**Crystals that contain nitrogen, with minimum direct gaps**

Calculated minimum direct gaps are tabulated for 14 crystals that contain nitrogen. Calculations were done with PBEsol in FLEUR MaX-R8.1. Relaxation of the structures was done earlier, with PBE, a different method. The mean atomic mass is given by the chemical formula alone and was not calculated.

| crystal | structure | minimum direct gap (eV) | mean atomic mass (u) |
|---|---|---|---|
| YSc2GaN4 | P4mm | 0.432 | 38 |
| YSc2InN4 | P4mm | 0.367 | 44 |
| YSc2AlN4 | P4mm | 0.356 | 33 |
| ScAlN2 | P3m1 | 3.115 | 25 |
| InAlN2 | P3m1 | 0.846 | 42 |
| Al2InN3 | P-3m1 | 2.673 | 35 |
| YScGa4N6 | Cm | 2.569 | 41 |
| YAl2N3 | Immm | 1.921 | 31 |
| Sc4In3N7 | C2/m | 1.657 | 44 |
| Sc4In3N7 | R-3m | 1.555 | 44 |
| Y3AlN4 | P-43m | 0.642 | 44 |
| ScInN2 | R-3m | 2.270 | 47 |
| Al2PN | Pmc2_1 | 0.634 | 25 |
| GePN3 | Amm2 | 0.965 | 29 |

The minimum direct gap ranges from 0.356 eV for YSc2AlN4 to 3.115 eV for ScAlN2. No consistent trend links the mean atomic mass to the minimum direct gap across these crystals.